We report calculated lattice parameter a and elastic constant C13 for 19 crystals of space group P4/mmm that contain carbon. Calculations used PBEsol in the unnamed code.

\begin{tabular}{lrr}
\hline
crystal & a (Å) & C13 (GPa) \\
\hline
Ti6AlInC2 & 4.1697 & 73.52 \\
TiCdCo6C2 & 3.7271 & 156.95 \\
MgTiCo6C2 & 3.7100 & 138.89 \\
TiZnCo6C2 & 3.6917 & 145.48 \\
HfNbSiC & 3.4695 & 62.22 \\
HfVSiC & 3.4644 & 54.34 \\
HfTiPC & 3.4541 & 57.22 \\
TiNbAsC & 3.3610 & 66.25 \\
TiNbPC & 3.2930 & 70.35 \\
ZrHfCO & 3.2475 & 88.45 \\
Hf3TaC4 & 3.2271 & 106.97 \\
Hf3TiC4 & 3.2147 & 104.07 \\
ZrHf2TiC2N2 & 3.1993 & 106.68 \\
HfTa3C4 & 3.1650 & 135.17 \\
Nb4CN3 & 3.1079 & 129.45 \\
HfTiCO & 3.0991 & 84.31 \\
Ti2TaNbC4 & 3.0986 & 114.90 \\
Ti4CN3 & 2.9870 & 124.20 \\
VCrCN & 2.8635 & 138.68 \\
\hline
\end{tabular}

The data give no consistent trend linking lattice parameter a to elastic constant C13.